The rows hold 9 crystals that contain lutetium. Their band gap, shear modulus and transverse speed of sound are calculated values, obtained with PBEsol in VASP 6.6.1.

```
crystal,structure,band gap (eV),shear modulus (GPa),transverse speed of sound (km/s)
RbLuTe2,R-3m,1.16,19,1.75
KLuTe2,R-3m,1.14,19,1.82
LuNi2Sn,Heusler,0.00,48,2.09
LuPd3,Cu3Au type,0.00,67,2.31
LuScAlInO6,R3,3.50,76,3.38
LuScP2O8,I-4m2,4.46,77,3.86
LuTa2AlO8,Immm,2.47,93,3.34
Lu2ScInN4,I-4m2,0.54,130,3.72
LuAl3C3,P6_3/mmc,0.00,146,5.03
```

Sort the rows by transverse speed of sound, and the shear modulus mostly rises along with it. Compare LuScAlInO6 with LuTa2AlO8. The transverse speed of sound is 3.38 km/s for LuScAlInO6 and 3.34 km/s for LuTa2AlO8. The shear modulus is 76 GPa and 93 GPa. So LuScAlInO6 has the higher transverse speed of sound and yet the lower shear modulus. The mean shear modulus is 105 GPa for the 3 crystals that contain aluminium, and 60 GPa for the rest.